Table of formation energy and lattice parameter a for crystals of space group Pmm2 that contain sulfur

Using VASP with LDA, we calculated the formation energy and lattice parameter a for 9 crystals of space group Pmm2 that contain sulfur. The table shows what came out. We list the mean atomic mass for reference. It is worked out from the formula, not from the calculations.

| crystal | formation energy (eV/atom) | a (Å) | mean atomic mass (u) |
|---|---|---|---|
| Cd2Hg2Te2SeS | -0.3032 | 4.3813 | 124.0 |
| Cd4Te2SeS | -0.4552 | 4.3652 | 102.0 |
| Cd2Hg2SeS3 | -0.4305 | 4.1489 | 100.1 |
| Cd4Se3S | -0.5675 | 4.2159 | 89.8 |
| BePbSeS | -0.4635 | 3.6883 | 81.8 |
| NbReWSnS8 | -0.6394 | 3.3134 | 69.8 |
| BeCdSeS | -0.7245 | 3.7172 | 58.1 |
| TiSnSO2 | -1.9779 | 3.7870 | 46.1 |
| MnBeSeS | -0.4609 | 3.5666 | 43.7 |

Crystals with a higher mean atomic mass mostly have a larger lattice parameter a as well. Not every pair fits. BePbSeS has a mean atomic mass of 81.8 u and TiSnSO2 one of 46.1 u, so the mean atomic mass of BePbSeS is higher, but the lattice parameter a of BePbSeS is smaller: 3.6883 Å, compared with 3.7870 Å for TiSnSO2. The mean lattice parameter a is 4.1657 Å for the 5 crystals that contain cadmium and 3.5888 Å for those that do not.